This table contains 13 crystals of space group Pm-3m that contain chlorine. Their lattice parameter a and heat capacity at 300 K were computed in Quantum ESPRESSO with PBEsol.

| crystal | a (Å) | isobaric heat capacity at 300 K (J/(K·mol of atoms)) |
|---|---|---|
| Na4ICl3 | 5.872 | 26.51 |
| CsK3Cl4 | 6.454 | 25.90 |
| K4HCl3 | 6.141 | 24.95 |
| KNa3Cl4 | 5.810 | 25.75 |
| Rb4BrCl3 | 6.626 | 26.01 |
| K4H3Cl | 5.868 | 22.03 |
| NaAg3Cl4 | 5.472 | 25.76 |
| Na4Br3Cl | 5.862 | 25.80 |
| Rb4Br3Cl | 6.776 | 26.14 |
| K4ICl3 | 6.475 | 26.23 |
| Na4BrCl3 | 5.701 | 25.56 |
| Rb4ICl3 | 6.791 | 26.60 |
| Li4BrCl3 | 5.161 | 25.21 |

For Rb4ICl3 a heat capacity at 300 K of 26.60 J/(K·mol of atoms) was obtained, the highest in the set, and for K4H3Cl one of 22.03 J/(K·mol of atoms), the lowest. Where the lattice parameter a is larger, the heat capacity at 300 K is mostly higher too. One exception is given by K4HCl3, whose lattice parameter a (6.141 Å) is larger than that of NaAg3Cl4 (5.472 Å) while its heat capacity at 300 K (24.95 J/(K·mol of atoms)) is lower than that of NaAg3Cl4 (25.76 J/(K·mol of atoms)). The mean heat capacity at 300 K is 26.45 J/(K·mol of atoms) for the 3 crystals that contain iodine and 25.31 J/(K·mol of atoms) for all others.